In this experiment 20 crystals of space group Pmm2 that contain germanium were calculated with PET-MAD-S 1.6 in UPET, and their mean nearest-neighbour distances are set out below. The mean atomic mass is not a calculated result. It follows directly from the chemical formula.

```
crystal      mean atomic mass (u)  mean nearest-neighbour distance (Å)
Hf3GeO8                     61.34                               1.9431
HfSi5Ge2C4                  42.68                               2.0437
ZrHfGe2O6                   51.10                               2.0483
SnGeSiC                     57.86                               2.1248
VGeSnC                      63.57                               2.1297
SiGe2C                      46.34                               2.1611
HfSi3Ge3C                   61.58                               2.1868
Si7Ge                       33.65                               2.3600
Si3Ge5                      55.93                               2.4076
Si2GeSn                     61.88                               2.4522
ZnGeSeS                     62.26                               2.4563
SiGe2Pb                     95.14                               2.5271
Ti5W3Si6Ge2                 69.04                               2.5994
NbW3Si3Ge                  100.16                               2.6016
ZrHfTi2Ge4                  82.00                               2.6505
Ge4Te2SeS                   82.09                               2.6757
NaLaAl2Ge2                  60.19                               2.7268
KLaAl2Ge2                   62.87                               2.7710
RbLaAl2Ge2                  70.60                               2.7856
CsLaAl2Ge2                  78.51                               2.8004
```

CsLaAl2Ge2 shows the largest mean nearest-neighbour distance in the table (2.8004 Å), Hf3GeO8 the smallest (1.9431 Å). Sorting the table by mean atomic mass shows the mean nearest-neighbour distance increasing for the most part.

The tendency fails for Hf3GeO8 relative to Si7Ge: the mean atomic mass is higher for Hf3GeO8 (61.34 u, as against 33.65 u), whereas the mean nearest-neighbour distance is smaller (1.9431 Å, as against 2.3600 Å). With nearly equal mean atomic mass, 63.57 u for VGeSnC and 62.87 u for KLaAl2Ge2, the two crystals differ clearly in mean nearest-neighbour distance: 2.1297 Å against 2.7710 Å. Down the group the mean nearest-neighbour distance rises at each step: NaLaAl2Ge2 2.7268 Å, KLaAl2Ge2 2.7710 Å, RbLaAl2Ge2 2.7856 Å, CsLaAl2Ge2 2.8004 Å.